Crystals of space group P3m1 that contain copper: minimum optical phonon frequency, basal-plane product of resistivity and mean free path and maximum zone-centre phonon frequency without LO shift

This section treats 9 crystals of space group P3m1 that contain copper. The table gives their minimum optical phonon frequency, basal-plane product of resistivity and mean free path and maximum zone-centre phonon frequency without LO shift, each computed with PBEsol in GPAW 26.7.0.

| crystal | min. optical phonon at Γ (cm⁻¹) | basal-plane product of resistivity and mean free path (×10⁻¹⁶ Ω m²) | max. phonon at Γ, no LO shift (cm⁻¹) |
|---|---|---|---|
| AlNiCu | 111.25 | 9.09 | 347 |
| Al3CuAg | 94.31 | 12.63 | 336 |
| Al2CuRh | 90.66 | 8.37 | 371 |
| TiCu | 84.39 | 12.39 | 251 |
| AlCuAg | 83.83 | 9.15 | 296 |
| Al2CuPt | 79.90 | 8.96 | 367 |
| TiAl2Cu | 76.11 | 10.68 | 323 |
| Al2CuAg | 74.46 | 10.72 | 335 |
| Al2CuAu | 72.52 | 10.32 | 340 |

For the basal-plane product of resistivity and mean free path, Al3CuAg marks the upper end of the table at 12.63 ×10⁻¹⁶ Ω m², and Al2CuRh marks the lower end at 8.37 ×10⁻¹⁶ Ω m². The maximum zone-centre phonon frequency without LO shift and the basal-plane product of resistivity and mean free path largely run against each other: where the maximum zone-centre phonon frequency without LO shift is higher, the basal-plane product of resistivity and mean free path is usually smaller. Compare Al3CuAg with AlCuAg. The maximum zone-centre phonon frequency without LO shift of Al3CuAg is higher (336 cm⁻¹ against 296 cm⁻¹), while its basal-plane product of resistivity and mean free path is larger (12.63 ×10⁻¹⁶ Ω m² against 9.15 ×10⁻¹⁶ Ω m²).